## Surface energy and mean nearest-neighbour distance for a set of films that contain iridium

Here we compare 9 films that contain iridium. For each one the table gives the surface energy and mean nearest-neighbour distance. The values come from PET-OMAD-S calculations in UPET.

| crystal | crystal structure | film | surface energy (J/m²) | mean nearest-neighbour distance (Å) |
|---|---|---|---|---|
| NbIr3(111) | Cu3Au type | 9.1 Å | 2.574 | 2.637 |
| RhIr(110) | Pmmm | 6.7 Å | 2.350 | 2.629 |
| Al2CuIr(110) | P4/mmm | 6.3 Å | 1.502 | 2.534 |
| CuIr2(101) | I4/mcm | 7.1 Å | 1.461 | 2.490 |
| BaIr2P2(101) | I4/mmm | 7.5 Å | 1.018 | 2.477 |
| Al4CuIr(11-20) | R-3m | 6.2 Å | 1.443 | 2.459 |
| IrRu3(100) | Imm2 | 4.1 Å | 3.469 | 2.443 |
| NbIrSi(010) | Pnma | 7.6 Å | 2.931 | 2.443 |
| IrWO4(010) | Cmmm | 13.4 Å | 0.932 | 1.955 |

IrWO4(010) shows the smallest mean nearest-neighbour distance, 1.955 Å. NbIr3(111) shows the largest, 2.637 Å. We find no clear link between the mean nearest-neighbour distance and the surface energy in these crystals. Compare Al4CuIr(11-20) with IrRu3(100). The mean nearest-neighbour distance is almost equal (2.459 Å and 2.443 Å). The surface energy is not (1.443 J/m² and 3.469 J/m²).